# Computed values of densities of states near the Fermi level for crystals of space group P-6m2

The table below lists the densities of states near the Fermi level of 17 crystals of space group P-6m2, as calculated with LDA in VASP 6.6.1. The crystal structures had been relaxed with PBE+D3(BJ) before these calculations were made. Unlike the other columns, the mean atomic mass is obtained from the formula alone and was not calculated.

| crystal | DOS within 0.2 eV of the Fermi level (states/eV per atom) | mean atomic mass (u) |
|---|---|---|
| VCrS4 | 0.505 | 38.53 |
| VMoS4 | 0.514 | 45.86 |
| NbNiS4 | 0.549 | 46.64 |
| NbGaS4 | 0.999 | 48.48 |
| VSbS4 | 0.682 | 50.16 |
| VWS4 | 0.507 | 60.50 |
| NbReS4 | 0.754 | 67.89 |
| TaSnS4 | 0.482 | 71.32 |
| TiWSe2S2 | 0.415 | 75.63 |
| TaNbSe2S2 | 0.868 | 82.65 |
| VBiSe4 | 0.700 | 95.97 |
| TaReSe2S2 | 0.743 | 98.20 |
| ReWSe2S2 | 0.372 | 98.69 |
| ZrWTe2S2 | 0.546 | 99.06 |
| NbSbTe4 | 0.894 | 120.84 |
| BiSbTe4 | 0.707 | 140.19 |
| NbBi2SbI2 | 0.726 | 147.74 |

When the density of states near the Fermi level is compared with the mean atomic mass, no consistent pattern is found for these crystals. Of the crystals listed, NbGaS4 has the highest density of states near the Fermi level (0.999 states/eV per atom), while ReWSe2S2 has the lowest density of states near the Fermi level (0.372 states/eV per atom).